Table of Debye temperature and Poisson's ratio for crystals of space group C2/m that contain carbon

The Debye temperature and Poisson's ratio of 9 crystals of space group C2/m that contain carbon are given below. These values come from calculations with PET-OMAD-S in UPET.

```
crystal,elastic Debye temperature (K),Poisson's ratio
Nb6CN5,616.77,0.2954
ZrTa3C4,521.34,0.2673
Zr5CN4,631.52,0.2517
Zr3CN2,645.01,0.2425
Hf4CN3,505.16,0.2353
Hf3CN2,507.85,0.2293
Ti3CN2,910.79,0.2250
ZrTiC2,743.55,0.2244
Zr6C5,600.89,0.1855
```

Does the Poisson's ratio follow the Debye temperature? For these crystals, no clear pattern emerges. A group series is Ti3CN2 0.2250, Zr3CN2 0.2425, Hf3CN2 0.2293. Here one element moves down its group. The Poisson's ratio, however, follows no steady trend.